The table lists the mean nearest-neighbour distance and density of states near the Fermi level of 10 crystals of two elements, calculated with r2SCAN in VASP. The mean atomic mass is not a calculated result but follows from the formula.

| crystal | structure | mean nearest-neighbour distance (Å) | DOS within 0.2 eV of the Fermi level (states/eV per atom) | mean atomic mass (u) |
|---|---|---|---|---|
| Si3C | C2/m | 1.958 | 0.07 | 24.1 |
| SnSe | P4_2/mmc | 2.808 | 0.57 | 98.8 |
| NiBr3 | R-3c | 2.447 | 0.82 | 74.6 |
| InPd2 | P6_3/mmc | 2.685 | 0.34 | 109.2 |
| CaBi2 | Cmcm | 3.266 | 0.32 | 152.7 |
| ZrO | P-62m | 2.185 | 0.03 | 53.6 |
| Ni3Ru7 | Amm2 | 2.555 | 1.05 | 88.4 |
| V3Si | P6_3/mmc | 2.599 | 0.80 | 45.2 |
| W2Mo | I4/mmm | 2.732 | 0.47 | 154.5 |
| Hf3B2 | P4/mbm | 2.278 | 0.89 | 111.4 |

The mean nearest-neighbour distance ranges from 1.958 Å for Si3C to 3.266 Å for CaBi2. The mean nearest-neighbour distance mostly rises with the mean atomic mass: a higher mean atomic mass tends to come with a larger mean nearest-neighbour distance. The trend fails for Hf3B2 against V3Si. With the higher mean atomic mass (111.4 u against 45.2 u), Hf3B2 has the smaller mean nearest-neighbour distance (2.278 Å against 2.599 Å).